### Computed values of effective electron mass and band gap across crystals that contain oxygen

The table below lists the effective electron mass and band gap of 16 crystals that contain oxygen, calculated with AM05 in SIESTA 5.4.2. Prior to these calculations, all structures were relaxed with PBEsol. Unlike the other columns, the mean atomic mass is derived from the formula alone and was not calculated.

\begin{tabular}{lrrrr}
\hline
crystal & structure & electron mass (mₑ) & band gap (eV) & mean atomic mass (u) \\
\hline
Ba2ZrPbO6 & P4/mmm & 0.2 & 0.4 & 67 \\
La2MnSnO6 & C2/m & 0.5 & 0.6 & 55 \\
Zn3CdSn2O8 & Pm & 0.2 & 0.7 & 48 \\
SrCaSn2O6 & Fm-3m & 0.2 & 1.2 & 46 \\
SiGeSn2O8 & I-4 & 0.2 & 1.4 & 39 \\
SrSnO3 & Imma & 0.4 & 1.7 & 51 \\
Ba3HfTi2O9 & Amm2 & 0.7 & 2.1 & 55 \\
Ti3GeN4O2 & P1 & 2.3 & 2.2 & 30 \\
YAuO2 & P6\_3/mmc & 0.5 & 2.8 & 79 \\
La2SeO6 & C2/c & 0.7 & 3.3 & 50 \\
YTaO4 & P2/c & 1.6 & 3.9 & 56 \\
MgAlGaO4 & Imma & 0.3 & 3.9 & 26 \\
LaYO3 & P-3m1 & 1.0 & 3.9 & 55 \\
ZrHf3O8 & P-4m2 & 0.9 & 4.2 & 63 \\
Hf2SiGeO8 & I-4 & 1.2 & 4.4 & 49 \\
Y3AlO6 & R3 & 0.6 & 4.7 & 39 \\
\hline
\end{tabular}

Averaged over the 3 crystals that contain germanium, the effective electron mass is 1.2 mₑ. For the others, the average is 0.6 mₑ. As a rule, the crystals whose effective electron mass is larger are also those whose band gap is larger. The tendency is not without exceptions. Not every pair follows the trend, however. Ti3GeN4O2 has a larger effective electron mass than Y3AlO6, with 2.3 mₑ compared with 0.6 mₑ, but its band gap of 2.2 eV is smaller than the 4.7 eV of Y3AlO6.